# Calculated gap between filled and empty levels and maximum atomic spin moment of point defects in crystals that contain titanium

Calculations with PBEsol in Quantum ESPRESSO 7.5 gave the gap between filled and empty levels and maximum atomic spin moment of 10 point defects in crystals that contain titanium. The table below shows the results.

```json
[
  {"crystal": "BaSrTi2O6", "crystal structure": "Cm", "defect": "Fe-doped, cell of 30 atoms", "gap between filled and empty levels (eV)": 0.00, "max. spin moment of an atom (μB)": 1.6},
  {"crystal": "TiNi2O4", "crystal structure": "spinel", "defect": "25% Al", "gap between filled and empty levels (eV)": 0.00, "max. spin moment of an atom (μB)": 1.4},
  {"crystal": "Zr2HfTiO8", "crystal structure": "C222", "defect": "16.7% V", "gap between filled and empty levels (eV)": 0.25, "max. spin moment of an atom (μB)": 0.7},
  {"crystal": "TiCoAs", "crystal structure": "half-Heusler", "defect": "Ti vacancy, cell of 23 atoms", "gap between filled and empty levels (eV)": 0.00, "max. spin moment of an atom (μB)": 0.5},
  {"crystal": "TiSiO4", "crystal structure": "P2/c", "defect": "12.5% N", "gap between filled and empty levels (eV)": 0.47, "max. spin moment of an atom (μB)": 0.5},
  {"crystal": "SrTiO3", "crystal structure": "Amm2", "defect": "Ti vacancy, cell of 29 atoms", "gap between filled and empty levels (eV)": 0.00, "max. spin moment of an atom (μB)": 0.4},
  {"crystal": "SrTi2PbO6", "crystal structure": "Pmm2", "defect": "8.33% N", "gap between filled and empty levels (eV)": 0.29, "max. spin moment of an atom (μB)": 0.4},
  {"crystal": "BaTiO3", "crystal structure": "Pmm2", "defect": "Ti vacancy, +1.5% biaxial strain in the (100) plane, cell of 29 atoms", "gap between filled and empty levels (eV)": 0.00, "max. spin moment of an atom (μB)": 0.4},
  {"crystal": "TiSiN2O", "crystal structure": "Cc", "defect": "25% Cl", "gap between filled and empty levels (eV)": 0.21, "max. spin moment of an atom (μB)": 0.3},
  {"crystal": "Sr3HfTi2O9", "crystal structure": "Cmmm", "defect": "Bi-doped, cell of 30 atoms", "gap between filled and empty levels (eV)": 0.03, "max. spin moment of an atom (μB)": 0.1}
]
```

The gap between filled and empty levels does not follow the maximum atomic spin moment in any clear way here.